Crystals of three elements: estimated Vickers hardness and longitudinal speed of sound

The table below lists the estimated Vickers hardness and longitudinal speed of sound of 16 crystals of three elements, as calculated with r2SCAN in the unnamed plane-wave code.

```
crystal,structure,estimated Vickers hardness (GPa),longitudinal speed of sound (km/s)
Si4SnC5,P3m1,24.65,9.96
Ga2In5N7,R3m,9.43,5.91
GaIn6Sb7,R3,3.54,3.68
In2SbAs,Pmm2,3.76,3.85
Ge3Sn3N8,Imm2,18.86,7.28
In2SbAs,P-4m2,3.72,3.85
GaIn6As7,R3,4.65,4.27
In3AsN2,I-4m2,4.95,4.73
In2SbAs,Pmn2_1,3.75,3.85
Si3Sn3N8,Imm2,17.92,8.00
Si4GeC5,P3m1,29.10,11.17
Ga2In5As7,R3m,4.70,4.30
GaIn6P7,R3,5.56,5.08
Al3AsN2,I-4m2,11.10,8.04
Ga2In5Sb7,R3m,3.54,3.71
Ga3AsN2,I-4m2,10.53,6.18
```

In general, the longitudinal speed of sound increases with the estimated Vickers hardness, although the correspondence is not strict. Ge3Sn3N8 departs from this tendency. Its estimated Vickers hardness is higher than that of Al3AsN2 (18.86 GPa against 11.10 GPa), yet its longitudinal speed of sound is lower (7.28 km/s against 8.04 km/s). In the series GaIn6P7 5.08 km/s, GaIn6As7 4.27 km/s, GaIn6Sb7 3.68 km/s, a single element is replaced by the next one down its group, and the longitudinal speed of sound falls at each step.